## Crystals of space group P4/mmm and their minimum optical phonon frequency, maximum zone-centre phonon frequency without LO shift and mean nearest-neighbour distance

We calculate the minimum optical phonon frequency, maximum zone-centre phonon frequency without LO shift and mean nearest-neighbour distance of 10 crystals of space group P4/mmm with CHGNet 0.3.0 in the chgnet package, and the following table reports the results. The calculations do not produce the mean atomic mass. We obtain it from the formula.

```
crystal    min. optical phonon at Γ (cm⁻¹)  mean atomic mass (u)  max. phonon at Γ, no LO shift (cm⁻¹)  mean nearest-neighbour distance (Å)
Cd2TeS                              −111.5                    96                                 97.52                               2.9097
CoNiSi4                             −148.5                    38                                333.41                               2.3206
SrCaAl2O6                            107.3                    28                                608.98                               2.0509
FeRuBi2O6                           −259.9                    67                                665.08                               2.1407
Sr2NbSnO6                            −95.0                    48                                672.48                               2.2166
La2TiMnO6                           −167.1                    48                                700.24                               2.1224
VRuBi2O6                            −225.4                    67                                706.55                               2.1193
LuNbPb2O6                           −310.7                    78                                719.52                               2.1979
LuTaPb2O6                           −201.0                    87                                763.99                               2.1885
LuVPb2O6                            −303.9                    74                                848.58                               2.1505
```

Among these crystals, LuVPb2O6 has the highest maximum zone-centre phonon frequency without LO shift, 848.58 cm⁻¹, and Cd2TeS the lowest, 97.52 cm⁻¹. As a rule, though not without exception, the crystals with the higher maximum zone-centre phonon frequency without LO shift show the lower minimum optical phonon frequency. One exception concerns SrCaAl2O6 and Cd2TeS: SrCaAl2O6 has the higher maximum zone-centre phonon frequency without LO shift, 608.98 cm⁻¹ compared with 97.52 cm⁻¹, but its minimum optical phonon frequency, 107.3 cm⁻¹, is higher than the −111.5 cm⁻¹ of Cd2TeS. We find no steady trend in the maximum zone-centre phonon frequency without LO shift when a single element moves down its group: LuVPb2O6 848.58 cm⁻¹, LuNbPb2O6 719.52 cm⁻¹, LuTaPb2O6 763.99 cm⁻¹. The mean maximum zone-centre phonon frequency without LO shift is 777.36 cm⁻¹ among the 3 crystals that contain lutetium and 540.61 cm⁻¹ among the others. Whenever a phonon frequency in the table is negative, it represents an imaginary frequency, and the structure in question is not stable in this form.